# Density and mean nearest-neighbour distance of crystals that contain caesium

For 14 crystals that contain caesium I have put together the density and mean nearest-neighbour distance below. None of these numbers are measured. They come from SevenNet-0 calculations run in SevenNet.

```
crystal              structure  density (g/cm³)  mean nearest-neighbour distance (Å)
CsBiF4                    R-3m            5.697                                 2.45
CsPbI3        cubic perovskite            4.573                                 3.46
Cs2TeI6                  Fm-3m            4.355                                 3.26
Cs3Sn2PbI9               P-3m1            4.353                                 3.40
CsRbSiI5Br                Imm2            4.197                                 2.95
CsGaSe3                 P2_1/c            4.122                                 2.69
CsBSe3                  P2_1/c            4.046                                 2.40
Cs2CdPbBrCl5              Pmmm            4.004                                 2.95
CsCaF3        cubic perovskite            3.972                                 2.48
Cs2RbSn3Br9              P-3m1            3.881                                 3.18
CsGeBr3                    R3m            3.771                                 2.87
CsRbSnBr4Cl2             I-4m2            3.672                                 2.86
CsCl                 rock salt            3.268                                 3.50
CsClO4                   F-43m            2.997                                 1.79
```

Of the crystals in the table, CsBiF4 has the highest density (5.697 g/cm³) and CsClO4 the lowest density (2.997 g/cm³). I could not find any clear connection between the mean nearest-neighbour distance and the density in these crystals.